For this report I calculated the maximum atomic spin moments of 6 crystals that contain tellurium with MS2, using VASP 6.6.1, and the results are collected in the table. All structures were taken from an earlier relaxation with PBEsol. I did not calculate the mean atomic mass, since it can be worked out from the chemical formula alone.

| crystal | mean atomic mass (u) | max. spin moment of an atom (μB) |
|---|---|---|
| MnHgTeSe (P3m1) | 115.52 | 4.4 |
| MnTl2GeTe4 (I-42m) | 130.84 | 4.2 |
| MnTe (NiAs type) | 91.27 | 3.8 |
| CrTe (NiAs type) | 89.80 | 3.5 |
| Fe2TeO (R-3m) | 63.82 | 3.0 |
| VCuTeO (P4/nmm) | 64.52 | 2.0 |

In general I found that a larger maximum atomic spin moment goes together with a higher mean atomic mass, but not in every case. For MnHgTeSe and MnTl2GeTe4, the relation is reversed. The maximum atomic spin moment of MnHgTeSe is larger (4.4 μB against 4.2 μB), but its mean atomic mass is lower (115.52 u against 130.84 u).